Calculated with r2SCAN in VASP 6.6.1: gap between filled and empty levels and defect formation energy of 10 point defects in crystals that contain oxygen.

| crystal | crystal structure | defect | gap between filled and empty levels (eV) | defect formation energy (eV) |
|---|---|---|---|---|
| HfTiO4 | I-4m2 | Hf vacancy, cell of 29 atoms | 0.256 | 18.1 |
| GaBO3 | R-3c | Ga vacancy, cell of 39 atoms | 0.000 | 11.0 |
| HfO2 | P2_1/c | O interstitial, cell of 25 atoms | 4.234 | 7.5 |
| Zn2CdO3 | P6_3mc | Zn vacancy (site 1 of 2), cell of 47 atoms | 0.044 | 5.9 |
| NbSbO4 | Pna2_1 | Sb vacancy, cell of 47 atoms | 0.000 | 5.7 |
| MgZn3Cd2O6 | Cm | Cd vacancy (site 2 of 2), cell of 35 atoms | 0.000 | 5.1 |
| CaCdSi2O6 | C2/c | Cd-on-Ca antisite, cell of 40 atoms | 3.834 | 4.6 |
| Mg2ZnCdO4 | Cm | O vacancy (site 2 of 8), cell of 31 atoms | 1.624 | 4.4 |
| K2O | antifluorite | K vacancy, cell of 47 atoms | 0.000 | 1.9 |
| Ta2O5 | Cm | O vacancy (site 11 of 11), cell of 41 atoms | 1.565 | 0.6 |

No clear link between gap between filled and empty levels and defect formation energy appears here.

All defects here are neutral, and atoms are exchanged with the pure elements.